Here are 15 films with (0001) faces, each with its work function and mean nearest-neighbour distance as calculated by r2SCAN. The calculations were run in VASP.

```
crystal         crystal structure    film  work function (eV)  mean nearest-neighbour distance (Å)
BaPb3(0001)                  R-3m  22.9 Å               3.018                                3.372
Zr(0001)                   P6/mmm   5.2 Å               3.750                                2.895
HfTi3(0001)              P6_3/mmc   7.0 Å               4.422                                2.840
Ti3Pb(0001)              P6_3/mmc   9.5 Å               4.240                                2.819
WSn2(0001)                 P6_222  12.5 Å               4.173                                2.779
WMo2(0001)              CdI2 type  13.6 Å               4.093                                2.635
Cu3Sn(0001)              P6_3/mmc   4.2 Å               4.439                                2.587
TaGe2(0001)                P6_222  11.2 Å               4.416                                2.586
NbSi2(0001)                P6_422   8.8 Å               3.996                                2.568
Ni3Sn(0001)              P6_3/mmc   6.3 Å               4.753                                2.532
MoSi2(0001)                P6_222   8.8 Å               4.076                                2.493
Al4CoIr2(0001)               R-3m  19.9 Å               4.547                                2.491
Zr3C2(0001)                  R-3c  10.7 Å               4.439                                2.262
Ti3N2(0001)                  R-3c   4.8 Å               4.655                                1.943
B(0001)                      R-3m   4.2 Å               5.228                                1.704
```

As a rule of thumb, the work function runs against the mean nearest-neighbour distance here. A crystal whose mean nearest-neighbour distance is larger mostly has a work function that is smaller. The tendency does not hold everywhere. Compared with NbSi2(0001), HfTi3(0001) has a larger mean nearest-neighbour distance (2.840 Å against 2.568 Å) but a larger work function (4.422 eV against 3.996 eV). A further exception appears with Cu3Sn(0001) and MoSi2(0001). The mean nearest-neighbour distance of Cu3Sn(0001) is larger, at 2.587 Å compared with 2.493 Å for MoSi2(0001), but its work function, 4.439 eV, is larger than that of MoSi2(0001), which is 4.076 eV.